**Single layers, computed ionisation energy, energy above the bulk and electron affinity**

For 18 single layers, ionisation energy, energy above the bulk and electron affinity were computed. The method was rev-vdW-DF2, and the program was Quantum ESPRESSO. The table shows the results.

| crystal | ionisation energy (eV) | energy above the bulk (J/m²) | electron affinity (eV) |
|---|---|---|---|
| As2Se3 | 5.4 | 0.4 | 4.61 |
| AlTe | 5.2 | 0.3 | 3.31 |
| BaSn2PbF8 | 6.2 | 0.3 | 1.95 |
| ZrSn3S8 | 6.8 | 0.3 | 6.10 |
| SnSe | 4.5 | 0.5 | 3.54 |
| MoSnO5 | 8.4 | 0.4 | 5.95 |
| TiS2 | 6.9 | 0.4 | 6.20 |
| Sb2Se3 | 5.4 | 0.4 | 4.59 |
| Bi2Te3 | 5.6 | 0.3 | 4.58 |
| GePbS3 | 6.1 | 0.4 | 3.89 |
| ZrHf4Se10 | 5.8 | 0.3 | 5.25 |
| InI | 5.0 | 0.3 | 2.75 |
| Sn4SeS3 | 4.5 | 0.5 | 3.52 |
| Sn2SbS2I3 | 5.7 | 0.3 | 4.52 |
| Si3H | 4.8 | 0.2 | 3.94 |
| Bi2Se3 | 6.2 | 0.3 | 5.25 |
| Mg2H2O3 | 4.0 | 0.4 | 1.49 |
| WSe2 | 5.4 | 0.3 | 3.76 |

Where the electron affinity is larger, the ionisation energy is mostly higher too. Si3H does not follow this. Its electron affinity is larger than that of BaSn2PbF8, 3.94 eV against 1.95 eV. Yet its ionisation energy is lower: 4.8 eV against 6.2 eV. TiS2 has the largest electron affinity in the table, 6.20 eV. The smallest electron affinity belongs to Mg2H2O3, with 1.49 eV.